### Calculated density of states near the Fermi level, elastic constant C11, elastic constant C13 and shear modulus of crystals of space group I4/mmm that contain oxygen

The table below lists the density of states near the Fermi level, elastic constant C11, elastic constant C13 and shear modulus of 6 crystals of space group I4/mmm that contain oxygen, all calculated with PBEsol in VASP 6.6.1.

| crystal | DOS within 0.2 eV of the Fermi level (states/eV per atom) | C11 (GPa) | C13 (GPa) | shear modulus (GPa) |
|---|---|---|---|---|
| Sr2WO4 | 0.332 | 347.43 | 87 | 71.6 |
| Ba2NbO4 | 0.378 | 231.89 | 80 | 54.4 |
| Bi2TeO2 | 0.045 | 146.69 | 50 | 38.6 |
| Sr2Ti2P2OF2 | 0.420 | 196.99 | 46 | 48.4 |
| KO2 | 1.597 | 42.61 | 6 | 10.0 |
| RbO2 | 1.840 | 37.83 | 5 | 7.5 |

The highest density of states near the Fermi level in the table belongs to RbO2, at 1.840 states/eV per atom, and the lowest to Bi2TeO2, at 0.045 states/eV per atom. There is a tendency, rather than a strict rule, for a higher density of states near the Fermi level to accompany a lower elastic constant C13. The trend does not hold for Sr2WO4 and Bi2TeO2. Although the density of states near the Fermi level of Sr2WO4 is higher (0.332 states/eV per atom against 0.045 states/eV per atom), its elastic constant C13 of 87 GPa is higher than the 50 GPa of Bi2TeO2.